We calculated the band gaps of 7 crystals of space group Fm-3m with HSE06@PBE. The calculations were run in GPAW, and the results are collected in the table below. The crystal structures were relaxed beforehand with PBE, a different method from the one used for the values here. The mean atomic mass listed here follows from the formula alone and is not an output of the calculations.

| crystal | band gap (eV) | mean atomic mass (u) |
|---|---|---|
| Ba2NbAlO6 | 4.87 | 49 |
| Sr2ZnWO6 | 4.78 | 52 |
| Sr2MgWO6 | 4.62 | 48 |
| Cs2SnCl6 | 3.96 | 66 |
| Ba2TaPO6 | 3.09 | 58 |
| Cs2SnBr6 | 2.48 | 96 |
| Cs2SnI6 | 0.96 | 127 |

- As a rule, crystals with a larger band gap have a lower mean atomic mass, though the tendency is not strict.
- Ba2NbAlO6 and Sr2MgWO6 show an exception. The band gap is larger for Ba2NbAlO6 (4.87 eV, against 4.62 eV for Sr2MgWO6), yet the mean atomic mass of Ba2NbAlO6 is higher: 49 u against 48 u.
- The values Cs2SnCl6 3.96 eV, Cs2SnBr6 2.48 eV, Cs2SnI6 0.96 eV show the band gap decreasing steadily as one element is replaced by the next heavier member of its group.